This table gives calculated densities of states near the Fermi level for 14 crystals that contain ruthenium. The calculations used PBEsol and were run in CP2K 2026.2. Before these calculations, all structures had been relaxed using r2SCAN. Unlike the other columns, the mean atomic mass is derived from the formula rather than from the calculations.

```
crystal             structure  DOS within 0.2 eV of the Fermi level (states/eV per atom)  mean atomic mass (u)
TaRu2                  P6_422                                                      1.199                 127.7
RhRu2                    C2/c                                                      0.872                 101.7
TaNbCo2Ru2               Imm2                                                      1.357                  99.0
Ni2Ir3RuSi3              P3m1                                                      0.672                  97.7
ZrPtRuSi2               I-4m2                                                      0.371                  88.7
TiCo3Ru3Mo               P4mm                                                      1.157                  78.0
ZrRuP                   P-62m                                                      0.639                  74.4
Al5Ni2Ru3                P2/m                                                      0.241                  55.6
Sr2TaRuO6              P4/mmm                                                      0.289                  55.3
Sr2HfRuO6                I4/m                                                      0.278                  55.1
La2TiRuO6              P4/mmm                                                      0.312                  52.3
SrRuO3       cubic perovskite                                                      0.495                  47.3
Sr2ZrRuO6                I4/m                                                      0.267                  46.4
RuO2                   rutile                                                      0.558                  44.4
```

- Crystals with a higher mean atomic mass generally have a higher density of states near the Fermi level as well.
- The tendency does not hold for Al5Ni2Ru3 and RuO2: Al5Ni2Ru3 has the higher mean atomic mass of the two, 55.6 u against 44.4 u, but its density of states near the Fermi level, 0.241 states/eV per atom, is lower than that of RuO2, 0.558 states/eV per atom.
- Among these crystals, TaNbCo2Ru2 shows the highest density of states near the Fermi level (1.357 states/eV per atom), while Al5Ni2Ru3 shows the lowest (0.241 states/eV per atom).